### Crystals that contain sulfur: calculated longitudinal speed of sound, bulk modulus and Debye temperature

Below are longitudinal speed of sound, bulk modulus and Debye temperature of 14 crystals that contain sulfur. They come from MACE-MPA-0 calculations run in MACE.

| crystal | structure | longitudinal speed of sound (km/s) | bulk modulus (GPa) | elastic Debye temperature (K) |
|---|---|---|---|---|
| La8SeS7O4 | P1 | 4.6 | 71.88 | 282.9 |
| Lu3Sb2S | P-3m1 | 3.8 | 70.55 | 242.2 |
| BaHfS3 | cubic perovskite | 4.7 | 69.40 | 295.6 |
| Hf3SnS8 | P2 | 4.4 | 69.34 | 280.4 |
| Hf2Sn2SeS7 | P1 | 4.2 | 68.37 | 258.6 |
| MgZnGeS4 | Imma | 5.2 | 66.84 | 292.3 |
| Ca2SeSO6 | Pmn2_1 | 5.5 | 63.15 | 393.8 |
| CuAg3SO | R3m | 3.4 | 60.26 | 117.1 |
| MnS | R-3m | 4.8 | 53.88 | 357.6 |
| AlAgSeS | I2_12_12_1 | 4.1 | 52.67 | 224.8 |
| ZnCd3SeS3 | Amm2 | 4.0 | 51.43 | 214.9 |
| CaS2 | Immm | 5.3 | 45.84 | 303.3 |
| Li2CoSnS4 | I-42m | 4.4 | 37.82 | 275.8 |
| HfSn3Se4S4 | R3m | 3.3 | 31.53 | 219.6 |

Where the longitudinal speed of sound is higher, the Debye temperature is usually higher too. MgZnGeS4 and BaHfS3 go against the tendency. The longitudinal speed of sound is higher for MgZnGeS4, at 5.2 km/s against 4.7 km/s. Its Debye temperature is still lower, at 292.3 K against 295.6 K. The calculations say nothing about whether each crystal can be made. Some are only known on paper.